Table of maximum gap near the Fermi level and defect formation energy for selenium vacancies

Below are the maximum gap near the Fermi level and defect formation energy of 9 selenium vacancies, all calculated with PBEsol using VASP 6.6.1.

```
crystal      crystal structure                                       defect  max. gap near the Fermi level (eV)  defect formation energy (eV)
WSe2                         –          Se vacancy, sheet, cell of 35 atoms                                 1.2                         1.919
Zn3Cd3Se5S                P3m1   Se vacancy (site 4 of 5), cell of 35 atoms                                 0.7                         2.147
Zn2Cd4Se3S3               P3m1  Se vacancy (next to 4 Cd), cell of 35 atoms                                 0.8                         2.224
ZnCdSe2                   P3m1  Se vacancy (next to 4 Cd), cell of 31 atoms                                 1.0                         2.425
Cd2SeS                    P3m1   Se vacancy (site 1 of 2), cell of 31 atoms                                 1.0                         2.597
Cd7HgTe2Se6               Amm2   Se vacancy (site 4 of 4), cell of 31 atoms                                 0.7                         2.614
Cd10Se9S                    Cm   Se vacancy (site 6 of 9), cell of 39 atoms                                 0.9                         2.618
Cd2TeSe                    R3m                 Se vacancy, cell of 27 atoms                                 0.9                         2.843
Zn3SeS2                   P3m1   Se vacancy (site 1 of 2), cell of 35 atoms                                 1.4                         3.196
```

In this set, the Se vacancy in Zn3SeS2 has the highest defect formation energy and the Se vacancy in WSe2 the lowest defect formation energy, with values of 3.196 eV and 1.919 eV. The defect formation energy does not follow the maximum gap near the Fermi level in any clear way here.

Defect energies are for atoms exchanged with the pure elements, and the defects are neutral.